Using UPET with PET-OMat-S, we calculated the transverse speed of sound and formation energy of 8 crystals of space group Cmcm, and the results are collected in the table. Mean atomic mass is not a calculated result but follows from the chemical formula.

\begin{tabular}{lrrr}
\hline
crystal & transverse speed of sound (km/s) & formation energy (eV/atom) & mean atomic mass (u) \\
\hline
HgPdSi2 & 1.051 & 0.0126 & 90.8 \\
K4Bi3 & 1.327 & -0.3408 & 111.9 \\
Zr3BiN & 2.246 & -0.9119 & 99.3 \\
FeNi6Pt & 2.852 & -0.0707 & 75.4 \\
CoRu & 3.355 & 0.1426 & 80.0 \\
Ti3Co2Si3 & 4.062 & -0.7740 & 43.2 \\
MoSiGe & 4.314 & -0.2728 & 65.6 \\
YSc3InN5 & 4.654 & -1.4231 & 40.9 \\
\hline
\end{tabular}

Across the table, mean atomic mass mostly falls as transverse speed of sound increases, so a higher transverse speed of sound tends to mean a lower mean atomic mass. K4Bi3 and HgPdSi2 run against this tendency: K4Bi3 has the higher transverse speed of sound of the two (1.327 km/s against 1.051 km/s), yet its mean atomic mass is higher (111.9 u against 90.8 u). Among all entries, YSc3InN5 shows the highest transverse speed of sound (4.654 km/s) and HgPdSi2 the lowest (1.051 km/s).